Films with (110) faces: computed minimum direct gap, ionisation energy and electron affinity

For 15 films with (110) faces, minimum direct gap, ionisation energy and electron affinity were calculated with revPBE in GPAW. The table sums up what came out. The geometries were taken as relaxed with PBE, a different method from the one used for these results.

| crystal | crystal structure | film | minimum direct gap (eV) | ionisation energy (eV) | electron affinity (eV) |
|---|---|---|---|---|---|
| SiO2(110) | C222_1 | 13.2 Å | 1.69 | 6.00 | 4.31 |
| CdSe(110) | zinc blende | 4.4 Å | 1.94 | 5.67 | 3.74 |
| SiGeSn2(110) | C2/m | 12.2 Å, H-capped | 0.88 | 4.57 | 3.69 |
| InAgS2(110) | I-42d | 8.4 Å | 1.24 | 5.75 | 4.51 |
| GaP(110) | zinc blende | 11.7 Å | 1.88 | 5.29 | 4.01 |
| CuBr(110) | zinc blende | 12.1 Å | 1.58 | 4.60 | 3.02 |
| TiPtSi(110) | half-Heusler | 10.4 Å | 0.16 | 4.06 | 3.90 |
| CdTe(110) | zinc blende | 7.0 Å | 1.62 | 5.18 | 3.56 |
| Ga2SbP(110) | – | 9 Å, P at the surface | 0.58 | 4.74 | 4.32 |
| SrCO3(110) | Pnma | 11.2 Å | 3.51 | 5.44 | 1.97 |
| GaSb(110) | zinc blende | 4.4 Å | 1.33 | 4.78 | 3.79 |
| AlCuTe2(110) | I-42d | 6.5 Å | 0.51 | 4.87 | 4.47 |
| PbTe(110) | rock salt | 9.3 Å | 1.06 | 4.70 | 3.70 |
| CuInS2(110) | I-42d | 7.9 Å | 0.70 | 4.99 | 4.29 |
| GaCuS2(110) | I-42d | 3.8 Å | 2.20 | 5.66 | 3.48 |

Sorting by ionisation energy mostly sorts by minimum direct gap as well: crystals with a higher ionisation energy generally show a larger minimum direct gap. CuInS2(110) goes against this: its ionisation energy is higher than that of CuBr(110) (4.99 eV against 4.60 eV), yet its minimum direct gap is smaller (0.70 eV against 1.58 eV). The 3 crystals that contain sulfur have a mean ionisation energy of 5.47 eV, against 4.99 eV for the rest. The highest ionisation energy in the table belongs to SiO2(110), at 6.00 eV, and the lowest to TiPtSi(110), at 4.06 eV.